Calculated density and volume per atom of crystals of three elements

Calculations with PBE in VASP 6.6.1 supplied the density and volume per atom shown below for 10 crystals of three elements. The mean atomic mass is not a calculated result but follows directly from the formula.

\begin{tabular}{lrrrr}
\hline
crystal & structure & density (g/cm³) & mean atomic mass (u) & volume per atom (Å³) \\
\hline
Ba2TeS & R-3m & 4.7 & 109 & 38.75 \\
Mg3CdSe4 & P-4m2 & 3.8 & 63 & 27.62 \\
YTaSe3 & cubic perovskite & 6.7 & 101 & 25.19 \\
La3LuO2 & P-3m1 & 7.3 & 104 & 23.67 \\
Y2TaN3 & P4/mmm & 5.2 & 67 & 21.41 \\
Mg2CdS3 & I4/mmm & 3.8 & 43 & 18.94 \\
MgCd3O2 & P-3m1 & 7.2 & 66 & 15.21 \\
CaInH3 & P6\_3/mmc & 3.7 & 32 & 14.08 \\
LiTlF4 & P4/mmm & 6.4 & 48 & 12.48 \\
WSi3C2 & Cmmm & 7.2 & 49 & 11.24 \\
\hline
\end{tabular}

On the whole, the mean atomic mass is higher where the volume per atom is larger. One exception is Mg3CdSe4: its volume per atom of 27.62 Å³ is larger than the 23.67 Å³ of La3LuO2, but its mean atomic mass, 63 u, is lower than that of La3LuO2, 104 u. Mg2CdS3 and WSi3C2 also depart from the tendency: Mg2CdS3 has the larger volume per atom (18.94 Å³ against 11.24 Å³), yet its mean atomic mass of 43 u is lower than the 49 u of WSi3C2. The volume per atom is largest for Ba2TeS and smallest for WSi3C2, the two values being 38.75 Å³ and 11.24 Å³.